### Computed density and mean nearest-neighbour distance for a set of crystals that contain copper

In this example, 11 crystals that contain copper are compared. Their density and mean nearest-neighbour distance were calculated with PBEsol, using VASP 6.6.1. No calculation is needed for the mean atomic mass, since it follows from the formula of each crystal.

| crystal | density (g/cm³) | mean atomic mass (u) | mean nearest-neighbour distance (Å) |
|---|---|---|---|
| Mn2NiCuBi2 (P-4m2) | 9.6 | 108 | 2.611 |
| In2NiCu2Au (P3m1) | 11.2 | 102 | 2.624 |
| ZrTaCu2 (P4mm) | 10.6 | 100 | 2.690 |
| In2Cu (Amm2) | 7.6 | 98 | 2.740 |
| AlCu2Au (Heusler) | 10.7 | 88 | 2.602 |
| Ni2CuSn (Pmm2) | 9.7 | 75 | 2.569 |
| Cu2ZnSnS4 (P-42c) | 4.7 | 55 | 2.301 |
| Al6NiCu4Ru (P2/m) | 5.9 | 48 | 2.481 |
| Mg2CuAuF6 (Fm-3m) | 6.0 | 42 | 2.107 |
| NaTiCuN2 (P-4m2) | 3.9 | 32 | 2.110 |
| MnCuF4 (Cmmm) | 4.6 | 32 | 1.979 |

The smallest mean nearest-neighbour distance in this set, 1.979 Å, belongs to MnCuF4, and the largest mean nearest-neighbour distance, 2.740 Å, belongs to In2Cu. As a rule, crystals with a higher mean atomic mass are seen to have a larger mean nearest-neighbour distance as well, although there are exceptions. Not all crystals follow the trend, as Mn2NiCuBi2 and In2Cu show. The mean atomic mass is higher for Mn2NiCuBi2 (108 u versus 98 u), but the mean nearest-neighbour distance of Mn2NiCuBi2, 2.611 Å, is smaller than that of In2Cu, 2.740 Å.